The table lists the product of resistivity and mean free path, electron mean free path at 300 K and electron–phonon coupling constant of 16 crystals of three elements, calculated with r2SCAN in the unnamed code.

```
crystal   structure  resistivity × mean free path (×10⁻¹⁶ Ω m²)  electron mean free path at 300 K (nm)  electron–phonon coupling λ
CuSnSb       Pmn2_1                                      12.978                                   7.54                       0.569
Y3Mg2In       P-3m1                                      22.074                                   4.99                       0.276
AuSnSb       Pmn2_1                                      17.418                                   9.41                       0.407
SrRhGe3        I4mm                                      18.870                                   7.63                       0.449
Ba3MgO        Pm-3m                                      21.263                                   4.00                       0.565
HfRu2Si2     I4/mmm                                      13.580                                   6.70                       0.438
Ti2GaC         R-3m                                      15.900                                  10.69                       0.232
PtSnSb       Pmn2_1                                      18.633                                  11.13                       0.361
BaMgGa       P4/nmm                                      20.746                                   4.57                       0.444
TiAl2Pt      P4/mmm                                      19.571                                  13.95                       0.307
La3MgO        Pm-3m                                      13.699                                   5.32                       0.444
TiTaN2        P-6m2                                      11.381                                   4.20                       0.604
SrAg2Ge2     I4/mmm                                      16.024                                  12.75                       0.383
Ti3Ru2Mo     P4/mmm                                       9.153                                   8.24                       0.427
Hf2GaC         R-3m                                      16.851                                   9.99                       0.317
Al3Cu2Ru     P4/mmm                                      15.588                                  26.01                       0.181
```

The electron–phonon coupling constant tends to decrease as the electron mean free path at 300 K increases: crystals whose electron mean free path at 300 K is longer mostly have a smaller electron–phonon coupling constant. Although the electron mean free path at 300 K of AuSnSb (9.41 nm) is longer than that of Y3Mg2In (4.99 nm), the electron–phonon coupling constant of AuSnSb (0.407) is larger than that of Y3Mg2In (0.276). CuSnSb and BaMgGa also depart from the trend. CuSnSb has the longer electron mean free path at 300 K (7.54 nm against 4.57 nm) but the larger electron–phonon coupling constant (0.569 against 0.444). Averaged over the 4 crystals that contain magnesium, the electron mean free path at 300 K is 4.72 nm, while the other crystals give a mean of 10.69 nm. With 26.01 nm, the electron mean free path at 300 K of Al3Cu2Ru is the longest in the set. With 4.00 nm, that of Ba3MgO is the shortest.